**Calculated density and formation energy for crystals of three elements**

This entry holds the density and formation energy of 18 crystals of three elements, as calculated with PBEsol in VASP.

```
crystal,density (g/cm³),formation energy (eV/atom)
Sn2CO (R-3m),7.602,0.174
Hf4Sb4C (I4/mmm),7.689,0.159
Cu8Sb3As (P4mm),8.570,0.006
Co2NiMo3 (Cmmm),10.225,-0.007
In2Ni3Bi2 (C2/m),10.302,-0.072
AlGa5Sb6 (P31m),5.338,-0.108
SrCuN (P6_3/mmc),6.170,-0.166
Ag8O3F (P-3m1),9.296,-0.189
Zr2TaAu (Ama2),12.165,-0.286
InAlN2 (P-6m2),5.601,-0.411
TiNbGe4 (F222),7.611,-0.473
Rb3AuO (Pm-3m),4.743,-0.632
NiRu3Si4 (R3),7.902,-0.660
HfMoSi (Pnma),10.358,-0.752
Ag2GeO3 (Pmmn),6.909,-0.829
ZnCuO2 (I-42d),5.787,-0.918
Ta3CN2 (Ama2),14.044,-1.015
HfSn3O8 (C222),6.631,-2.177
```

Knowing the formation energy of a crystal here says little about its density. The density is highest for Ta3CN2, with 14.044 g/cm³, and lowest for Rb3AuO, with 4.743 g/cm³.